## Distance to the site's neighbours and change in volume per atom of tellurium-doped crystals

We used UPET with PET-OMat-S to calculate the distance to the site's neighbours and change in volume per atom of 11 tellurium-doped crystals, and the table summarizes what came out.

\begin{tabular}{lrrrr}
\hline
crystal & crystal structure & defect & mean distance to neighbours (Å) & change in volume (\%) \\
\hline
BiFeO3 & R3c & Te-doped, cell of 40 atoms & 2.180 & 3.20 \\
NaBr & rock salt & Te-doped, cell of 32 atoms & 3.087 & 2.43 \\
InCuSe2 & I-42d & Te-doped, cell of 32 atoms & 2.693 & 1.34 \\
SrAuAs & Cmcm & Te-doped, +3\% biaxial strain in the (10-10) plane, cell of 24 atoms & 2.862 & 1.28 \\
In2O3 & R-3c & Te-doped, cell of 40 atoms & 2.215 & 1.22 \\
VTl3Se4 & I-43m & Te-doped, cell of 32 atoms & 2.544 & 1.09 \\
NbCu3Se4 & P-43m & Te-doped, cell of 32 atoms & 2.624 & 0.91 \\
Ta2O5 & C2/c & Te-doped, cell of 28 atoms & 2.066 & 0.67 \\
SrMgCuSb2 & P3m1 & Te-doped, cell of 30 atoms & 2.980 & 0.61 \\
Al2AsP & Cm & Te-doped, cell of 72 atoms & 2.693 & 0.60 \\
KNa3I4 & Pm-3m & Te-doped, cell of 32 atoms & 3.149 & -0.29 \\
\hline
\end{tabular}

Te-doped KNa3I4 stands out with the largest distance to the site's neighbours, 3.149 Å, whereas the smallest value, 2.066 Å, is found for Te-doped Ta2O5. No consistent trend links the distance to the site's neighbours to the change in volume per atom in these data. The 3 crystals that contain oxygen have a mean distance to the site's neighbours of 2.154 Å, compared with 2.829 Å for the others.